The table lists the density of states near the Fermi level, mean nearest-neighbour distance and density of 10 crystals of space group P-6m2, calculated with PBE in VASP.

```
crystal     DOS within 0.2 eV of the Fermi level (states/eV per atom)  mean nearest-neighbour distance (Å)  density (g/cm³)
MnFe3                                                           1.270                               2.4135             9.00
ScCo4Si                                                         1.182                               2.4308             6.59
LiLa2ZnTl2                                                      1.133                               3.0493             7.84
InCu3AgBi                                                       0.333                               2.6595             9.22
Ag2Hg                                                           0.312                               2.8387            11.64
InCu4Ge                                                         0.310                               2.5674             8.25
Na2NbCuO4                                                       0.216                               2.0332             3.99
Sc2TiAgN4                                                       0.192                               2.0653             4.74
ZrTiC2                                                          0.135                               2.0867             5.89
CsYMn2O6                                                        0.128                               2.0917             5.36
```

Of the crystals in the table, LiLa2ZnTl2 had the largest mean nearest-neighbour distance (3.0493 Å) and Na2NbCuO4 the smallest mean nearest-neighbour distance (2.0332 Å). In most cases, a higher density was accompanied by a larger mean nearest-neighbour distance. For MnFe3 and LiLa2ZnTl2, the relation was reversed: MnFe3 had the higher density (9.00 g/cm³, compared with 7.84 g/cm³), yet its mean nearest-neighbour distance (2.4135 Å) was smaller than that of LiLa2ZnTl2 (3.0493 Å). The densities from PBE are typically slightly low, because the volumes it gives are slightly larger than measured.